The shear modulus, linear thermal expansion coefficient at 300 K and heat capacity at 300 K of crystals of two elements, as calculated

For 18 crystals of two elements, the shear modulus, linear thermal expansion coefficient at 300 K and heat capacity at 300 K were calculated with PET-OMAD-S, using UPET, and are collected in the following table.

\begin{tabular}{lrrr}
\hline
crystal & shear modulus (GPa) & linear thermal expansion at 300 K (×10⁻⁶/K) & isobaric heat capacity at 300 K (J/(K·mol of atoms)) \\
\hline
BaPb (Cmcm) & 11.32 & 26.98 & 25.78 \\
HgF2 (fluorite) & 6.97 & 23.79 & 24.58 \\
YZn5 (P6/mmm) & 50.08 & 18.29 & 24.67 \\
PdSi (P2\_13) & 35.18 & 14.98 & 24.06 \\
CuS2 (Pa-3) & 29.89 & 13.99 & 23.08 \\
CuPt (P4/mmm) & 62.52 & 13.81 & 24.67 \\
TiAs (NiAs type) & 54.99 & 12.39 & 23.47 \\
Ga2S3 (R-3c) & 28.80 & 11.19 & 23.07 \\
YRh (CsCl type) & 31.45 & 10.65 & 24.53 \\
VSe (WC type) & 93.57 & 10.60 & 23.04 \\
Zr3Hg (Pm-3n) & 54.40 & 9.63 & 24.52 \\
TaV (CsCl type) & 25.06 & 8.55 & 24.16 \\
NbSb2 (C2/m) & 65.39 & 7.81 & 24.00 \\
Ru2P (antifluorite) & 62.70 & 7.42 & 22.51 \\
AgIr3 (P4/mmm) & 129.61 & 7.27 & 24.17 \\
CrW (CsCl type) & 110.89 & 6.25 & 23.08 \\
SiGe7 (P-43m) & 40.78 & 5.41 & 22.87 \\
SiSn (Imm2) & 23.63 & 4.05 & 22.55 \\
\hline
\end{tabular}

The linear thermal expansion coefficient at 300 K and the heat capacity at 300 K broadly rise together: the crystals with a larger linear thermal expansion coefficient at 300 K mostly have a higher heat capacity at 300 K. An exception is seen with Ga2S3 and AgIr3: Ga2S3 has the larger linear thermal expansion coefficient at 300 K (11.19 ×10⁻⁶/K against 7.27 ×10⁻⁶/K), yet its heat capacity at 300 K (23.07 J/(K·mol of atoms)) is lower than that of AgIr3 (24.17 J/(K·mol of atoms)).